## Calculated density and formation energy of crystals that contain selenium

The density and formation energy of 12 crystals that contain selenium are listed below. They were computed with UPET, using PET-OMAD-S. The mean atomic mass is not a result of the calculations. It follows from the formula.

```
crystal               density (g/cm³)  formation energy (eV/atom)  mean atomic mass (u)
Mg3SeS2 (Cmcm)                    3.2                       -1.39                    36
Ca3Zn2CdSe3S3 (P31m)              3.5                       -1.23                    58
Mg4Te3Se (P-43m)                  3.7                       -0.91                    70
Be7HgTe2Se6 (Amm2)                5.3                       -0.59                    62
Zn4Te2SeS (P3m1)                  5.4                       -0.52                    78
Na4Ag4TeSe2S (I4mm)               5.4                       -0.56                    70
ZnSe (NiAs type)                  6.5                       -0.40                    72
La2YSe3 (Immm)                    6.5                       -1.86                   101
HfSnSe4 (Imma)                    6.6                       -0.79                   102
MgPb4Te2Se3 (R3m)                 7.8                       -0.58                   135
PdSe (rock salt)                  8.8                       -0.27                    93
LuSe (NiAs type)                  9.6                       -1.56                   127
```

The table shows a link between the two properties. A higher mean atomic mass mostly comes with a higher density. Compare HfSnSe4 with PdSe. The mean atomic mass is higher for HfSnSe4 (102 u) than for PdSe (93 u). Still, the density of HfSnSe4 is lower, at 6.6 g/cm³ against 8.8 g/cm³. The atoms of HfSnSe4 occupy more space than those of PdSe, at 25.6 Å³ against 17.5 Å³ per atom. This outweighs their greater mass. So HfSnSe4 is the less dense crystal.